For 14 crystals that contain manganese, we calculated the elastic constant C44 and Young's modulus with MACE-MPA-0 in MACE 0.3.16, and the results are gathered in the table below.

| crystal | C44 (GPa) | Young's modulus (GPa) |
|---|---|---|
| Y2MnCrO6 (P-6m2) | 82.06 | 164 |
| CaMn2Ga2 (I4/mmm) | 47.47 | 72 |
| MnCoNi9Pt (P4mm) | 127.71 | 254 |
| Ba2TiMnO6 (P4/mmm) | 111.49 | 233 |
| MnMoB2 (I-4m2) | 205.69 | 455 |
| MnCo2Si (Heusler) | 159.16 | 267 |
| MnFe2Pd9 (P4/mmm) | 99.55 | 186 |
| MnFe2Ni9 (P4/mmm) | 130.99 | 261 |
| La2MnGa6 (Fm-3m) | 32.24 | 101 |
| MnFe2Pt9 (P4/mmm) | 113.46 | 249 |
| Mn3Co3AsP2 (P-62m) | 78.59 | 179 |
| Mn2Ni3Cu3 (P-4m2) | 103.46 | 184 |
| SrMnPb2 (I4/mmm) | 12.30 | 30 |
| Mn2NiAg (P4/mmm) | 78.39 | 123 |

Crystals with a higher elastic constant C44 mostly have a higher Young's modulus as well, although this is a tendency rather than a strict rule. Not every pair follows this. Although Y2MnCrO6 has a higher elastic constant C44 than Mn3Co3AsP2 (82.06 GPa against 78.59 GPa), its Young's modulus is lower (164 GPa against 179 GPa).

The elastic constant C44 ranges from 12.30 GPa for SrMnPb2 up to 205.69 GPa for MnMoB2. Consider MnFe2Ni9 130.99 GPa, MnFe2Pd9 99.55 GPa, MnFe2Pt9 113.46 GPa. A single element is replaced by the one below it in the same group, yet the elastic constant C44 does not change in one direction throughout.